# Density and mean nearest-neighbour distance in a set of crystals of two elements

Here I have collected density and mean nearest-neighbour distance for 9 crystals of two elements. All values were calculated with rev-vdW-DF2, using VASP 6.6.1.

| crystal | density (g/cm³) | mean nearest-neighbour distance (Å) |
|---|---|---|
| SiC11 (P-6m2) | 2.22 | 1.502 |
| MoF6 (Im-3m) | 2.69 | 1.846 |
| SiBr3 (C2/m) | 3.36 | 2.223 |
| SiTe2 (Ibam) | 4.68 | 2.553 |
| AsN (Cmc2_1) | 4.97 | 1.912 |
| SnS (R3m) | 5.09 | 2.898 |
| SnTe (Pnma) | 6.37 | 2.977 |
| InCd (WC type) | 7.58 | 3.239 |
| PbSe (I4/mmm) | 8.10 | 3.079 |

- PbSe has the highest density here, at 8.10 g/cm³, and SiC11 the lowest, at 2.22 g/cm³.
- There is a tendency for density and mean nearest-neighbour distance to go up together, with some exceptions.
- Compare AsN and SiBr3: density 4.97 g/cm³ and 3.36 g/cm³, mean nearest-neighbour distance 1.912 Å and 2.223 Å. Here the crystal with the higher density has the smaller mean nearest-neighbour distance, against the trend.
- Taking the 3 crystals that contain silicon separately, their mean density comes to 3.42 g/cm³, while the others average 5.80 g/cm³.